The table lists the electron affinity, ionisation energy, band gap and surface energy of 10 films that contain titanium, calculated with PBEsol in GPAW 26.7.0.

| crystal | crystal structure | film | electron affinity (eV) | ionisation energy (eV) | band gap (eV) | surface energy (J/m²) |
|---|---|---|---|---|---|---|
| TiAg4S4(100) | I-42m | 5.9 Å | 4.57 | 5.860 | 1.294 | 0.48 |
| MgHfTiO5(100) | C2/m | 10.0 Å | 4.68 | 7.321 | 2.642 | 1.43 |
| TiSiN2O(010) | Cc | 8.7 Å | 3.39 | 5.166 | 1.772 | 1.59 |
| KLaTiO4(100) | P4/nmm | 3.8 Å | 1.72 | 5.360 | 3.639 | 0.73 |
| MgTiNi2Bi2(11-20) | R3m | 4.3 Å | 3.91 | 4.185 | 0.278 | 1.12 |
| ZrTiO4(001) | I4_1/a | 5.2 Å | 4.19 | 7.420 | 3.233 | 1.02 |
| Cs2TiBr3Cl3(11-20) | R3m | 7.4 Å | 4.60 | 6.489 | 1.889 | 0.09 |
| BaTiAg2Se4(010) | I222 | 7.5 Å | 4.34 | 5.614 | 1.276 | 0.16 |
| Ti3Zn2O8(0001) | R-3m | 14.1 Å | 4.37 | 6.614 | 2.248 | 0.30 |
| CaTiO3(100) | Pnma | 8.2 Å | 4.00 | 6.312 | 2.311 | 1.14 |

Where the ionisation energy was higher, the electron affinity was usually larger too. This did not hold for ZrTiO4(001) and TiAg4S4(100). ZrTiO4(001) had a higher ionisation energy (7.420 eV, against 5.860 eV for TiAg4S4(100)), and yet its electron affinity was smaller: 4.19 eV against 4.57 eV.